**Crystals of space group P3m1: densities of states near the Fermi level**

Listed below are 12 crystals of space group P3m1 with their densities of states near the Fermi level. These are calculated values, obtained with PBEsol in GPAW 26.7.0. The structures were not relaxed in these calculations but had been relaxed with PBE before. The mean atomic mass in the table is not a result of the calculations. It follows directly from the formula.

```
crystal,mean atomic mass (u),DOS within 0.2 eV of the Fermi level (states/eV per atom)
YScTi2O6,32.6,0.45
Zr2VCN2,45.6,0.41
InBP2,46.9,0.12
VGaSnC,62.8,0.63
Ta2Nb3CN4,70.9,0.29
NbWCN,75.7,0.14
CdPdPtSb,133.9,0.46
InAuSn,143.5,0.43
InAu2Sb3,145.7,0.56
GaInBi2,150.6,0.10
TaRuW,155.3,0.98
Au7SiGe,164.4,0.33
```

There is no evident connection between the mean atomic mass and the density of states near the Fermi level among these crystals. In the table, TaRuW has the highest density of states near the Fermi level and GaInBi2 the lowest density of states near the Fermi level, with values of 0.98 states/eV per atom and 0.10 states/eV per atom respectively.